The following table gives calculated formation energy, volume per atom and density for 10 crystals of four elements. The calculations used PBE and were carried out in Quantum ESPRESSO 7.5. The mean atomic mass is listed for reference only. It is taken from the formula and was not calculated.

| crystal | formation energy (eV/atom) | volume per atom (Å³) | mean atomic mass (u) | density (g/cm³) |
|---|---|---|---|---|
| InCuIr4O8 (F-43m) | -0.52 | 12.5 | 76.8 | 10.2 |
| Mg2Zn2AgAu (P-6m2) | -0.27 | 17.5 | 80.7 | 7.6 |
| VMo3Si4Ge4 (Imm2) | -0.27 | 14.3 | 61.8 | 7.2 |
| Hg3Pb5Se4S4 (R3m) | -0.30 | 34.2 | 130.1 | 6.3 |
| Sr2LiReO6 (Fm-3m) | -2.35 | 12.4 | 46.4 | 6.2 |
| TiCdSeC (Pmm2) | -0.10 | 20.1 | 62.8 | 5.2 |
| AlGa3InSb5 (R3m) | -0.14 | 31.2 | 96.0 | 5.1 |
| LiTi2SbO6 (R3) | -2.41 | 11.8 | 32.0 | 4.5 |
| KScZr2O6 (Pmm2) | -3.04 | 14.5 | 36.2 | 4.2 |
| Ga2Sb3AsP4 (R3m) | 0.06 | 29.3 | 70.4 | 4.0 |

Sorting by mean atomic mass and by volume per atom gives broadly similar orders, since crystals with a higher mean atomic mass tend to have a larger volume per atom. A counterexample: InCuIr4O8 (mean atomic mass 76.8 u, volume per atom 12.5 Å³) and TiCdSeC (mean atomic mass 62.8 u, volume per atom 20.1 Å³). The mean atomic mass of InCuIr4O8 is higher, yet its volume per atom is smaller. Of the crystals listed, Hg3Pb5Se4S4 has the largest volume per atom (34.2 Å³) and LiTi2SbO6 has the smallest volume per atom (11.8 Å³). The mean volume per atom is 12.8 Å³ among the 4 crystals that contain oxygen and 24.4 Å³ among those that do not. With PBE, volumes are usually slightly above measured values, so densities are slightly below them.